### Table of density of states near the Fermi level, formation energy and mean nearest-neighbour distance for crystals of three elements

For 13 crystals of three elements, the density of states near the Fermi level, formation energy and mean nearest-neighbour distance were calculated with RPBE, using SIESTA 5.4.2. The results are given in the table below.

\begin{tabular}{lrrrr}
\hline
crystal & structure & DOS within 0.2 eV of the Fermi level (states/eV per atom) & formation energy (eV/atom) & mean nearest-neighbour distance (Å) \\
\hline
GaInTe2 & P4/mmm & 0.5 & -0.26 & 3.11 \\
BaIrO3 & cubic perovskite & 0.9 & -1.50 & 2.22 \\
Pt4Si3Ge & Pm & 0.3 & -0.57 & 2.47 \\
VMnO4 & Cmmm & 0.3 & -1.96 & 1.92 \\
Al4CoPt & I422 & 0.6 & -0.51 & 2.57 \\
TiWSi & P-62m & 0.9 & -0.46 & 2.58 \\
YFeSi & P4/nmm & 1.0 & -0.57 & 2.54 \\
LaRuSi3 & I4mm & 0.4 & -0.66 & 2.55 \\
TiNiSi & P-62m & 0.7 & -0.79 & 2.45 \\
Li3GaIn & R3m & 0.2 & -0.29 & 2.80 \\
BaCo2As2 & I4/mmm & 0.7 & -0.57 & 2.59 \\
HfNbSi4 & F222 & 0.2 & -0.49 & 2.61 \\
La2CdSn & Amm2 & 1.3 & -0.53 & 3.22 \\
\hline
\end{tabular}

The table shows a tendency for the formation energy to be higher in crystals whose mean nearest-neighbour distance is larger. An exception is found in La2CdSn and TiWSi: although the mean nearest-neighbour distance of La2CdSn is larger (3.22 Å against 2.58 Å), its formation energy is lower than that of TiWSi (-0.53 eV/atom against -0.46 eV/atom). A further exception is LaRuSi3. Its mean nearest-neighbour distance of 2.55 Å is larger than the 2.47 Å of Pt4Si3Ge, yet its formation energy, -0.66 eV/atom, is lower than that of Pt4Si3Ge (-0.57 eV/atom).